## Surface energy and minimum direct gap of films with (001) faces

Listed below are 19 films with (001) faces together with their surface energy and minimum direct gap. The values come from PBE calculations performed in VASP 6.6.1.

| crystal | crystal structure | film | surface energy (J/m²) | minimum direct gap (eV) |
|---|---|---|---|---|
| Ba2HfO4(001) | I4/mmm | 6.8 Å | 0.490 | 2.56 |
| KSbS2(001) | C2/c | 14.8 Å | 0.134 | 1.44 |
| CaSe(001) | rock salt | 5.9 Å | 0.352 | 2.47 |
| GeSnO4(001) | P2_1/c | 10.3 Å | 1.217 | 1.09 |
| HfNF(001) | P-1 | 5.3 Å | 1.120 | 2.25 |
| TiWO4(001) | P2_1/c | 9.9 Å | 0.754 | 0.51 |
| ZrHfO4(001) | P2_1/c | 10.8 Å | 1.281 | 3.53 |
| HfTiO4(001) | C2/m | 6.5 Å | 1.067 | 3.86 |
| SnS2(001) | Fd-3m | 13.2 Å | 0.293 | 0.83 |
| SnSe(001) | rock salt | 12.0 Å | 0.103 | 0.51 |
| MgO(001) | rock salt | 17.0 Å | 0.896 | 3.63 |
| MgTi2O5(001) | Cmcm | 15.2 Å | 1.061 | 2.55 |
| TlI(001) | rock salt | 10.7 Å | 0.065 | 2.44 |
| K3BrCl2(001) | Immm | 13.8 Å | 0.267 | 4.18 |
| Y2ZrCdO6(001) | P2_1/c | 8.6 Å | 1.155 | 2.31 |
| PbS(001) | rock salt | 17.7 Å | 0.167 | 1.11 |
| MgC2(001) | I4/mmm | 14.1 Å | 1.030 | 2.42 |
| Mg3Zn2O5(001) | Immm | 22.7 Å | 1.460 | 1.31 |
| HfO2(001) | I4_1/amd | 10.6 Å | 1.231 | 3.72 |

Although their minimum direct gaps are almost equal, at 2.56 eV and 2.55 eV, Ba2HfO4(001) and MgTi2O5(001) differ markedly in surface energy: 0.490 J/m² against 1.061 J/m². The minimum direct gap and the surface energy appear to be unrelated for the crystals considered here. For the 3 entries that contain tin, the minimum direct gap averages 0.81 eV. The corresponding mean for the other entries is 2.52 eV.